Results for crystals of space group P3m1, Young's modulus, density and elastic constant C44

For 9 crystals of space group P3m1, Young's modulus, density and elastic constant C44 were computed with PET-MAD-S 1.6, using UPET, and are collected below. Caveat: calculations of this kind say nothing about whether each of these crystals can be made. Some exist only on paper.

| crystal | Young's modulus (GPa) | density (g/cm³) | C44 (GPa) |
|---|---|---|---|
| Si7SnC8 | 370 | 3.86 | 130.30 |
| TaVC | 300 | 10.91 | 77.37 |
| GaBSbN | 146 | 5.91 | 32.32 |
| Ga2AsP | 111 | 4.74 | 36.83 |
| Ga3In3As2N4 | 104 | 6.22 | 37.84 |
| Zn3CdS4 | 71 | 4.33 | 21.75 |
| HgZnTe2 | 38 | 6.78 | 10.21 |
| Zn2Cd3HgTe6 | 36 | 6.02 | 10.30 |
| LiCuIBr | 20 | 4.33 | 4.08 |

There is a general tendency for a higher Young's modulus to come with a higher elastic constant C44. An exception is GaBSbN against Ga3In3As2N4. Its Young's modulus is higher (146 GPa against 104 GPa), yet its elastic constant C44 is lower (32.32 GPa against 37.84 GPa). Si7SnC8 has the highest elastic constant C44 of the set, 130.30 GPa, while the lowest elastic constant C44 is that of LiCuIBr, 4.08 GPa. The 3 crystals that contain zinc have a mean elastic constant C44 of 14.09 GPa, against 53.12 GPa for the rest.